The following table covers 11 crystals of four elements and gives their formation energy, volume per atom and density as calculated with PBE in VASP. The calculations do not produce the mean atomic mass. The formula determines it.

| crystal | structure | formation energy (eV/atom) | volume per atom (Å³) | mean atomic mass (u) | density (g/cm³) |
|---|---|---|---|---|---|
| SnAs2Te2S2 | I-4m2 | 0.1284 | 25.83 | 83.98 | 5.40 |
| KYZn6P5 | I4mm | -0.3424 | 19.47 | 51.93 | 4.43 |
| TaV2CN2 | Amm2 | -0.8104 | 9.66 | 53.81 | 9.25 |
| AlCo2CuO4 | C2/m | -1.0264 | 10.28 | 34.05 | 5.50 |
| Na3SrYSe4 | P-43m | -1.2670 | 32.87 | 62.38 | 3.15 |
| Zr3Hf2NbN6 | P3m1 | -1.6120 | 11.73 | 67.30 | 9.53 |
| SrCaRu2O6 | P4/mmm | -1.7388 | 12.30 | 42.58 | 5.75 |
| Ca3VBiO7 | I4mm | -2.1972 | 14.40 | 41.01 | 4.73 |
| HfSiGeO6 | P2 | -2.5703 | 18.36 | 41.69 | 3.77 |
| Ba2VMoO6 | P4/mmm | -2.5728 | 12.94 | 51.75 | 6.64 |
| SrZr2PbO6 | I4mm | -2.8881 | 14.82 | 57.33 | 6.42 |

A larger volume per atom usually goes with a lower density in this set. Compare Ba2VMoO6 and AlCo2CuO4. The volume per atom of Ba2VMoO6 is larger, 12.94 Å³ against 10.28 Å³, yet its density of 6.64 g/cm³ is higher than the 5.50 g/cm³ of AlCo2CuO4. The heavier atoms of Ba2VMoO6 explain why it is denser than AlCo2CuO4 despite the larger volume per atom. Its mean atomic mass is 51.75 u, compared with 34.05 u for AlCo2CuO4, and density is mean atomic mass divided by volume per atom. SnAs2Te2S2 also breaks the pattern. It has the larger volume per atom (25.83 Å³ against 18.36 Å³ for HfSiGeO6), yet its density is higher (5.40 g/cm³ against 3.77 g/cm³). The atoms of SnAs2Te2S2 take up more room than those of HfSiGeO6, yet SnAs2Te2S2 has the higher density. Its mean atomic mass of 83.98 u against 41.69 u for HfSiGeO6 explains this, because density is mean atomic mass over volume per atom. Na3SrYSe4 has the largest volume per atom in the table, at 32.87 Å³, and TaV2CN2 the smallest, at 9.66 Å³.

PBE usually gives volumes slightly larger than measured ones, and so densities slightly too low.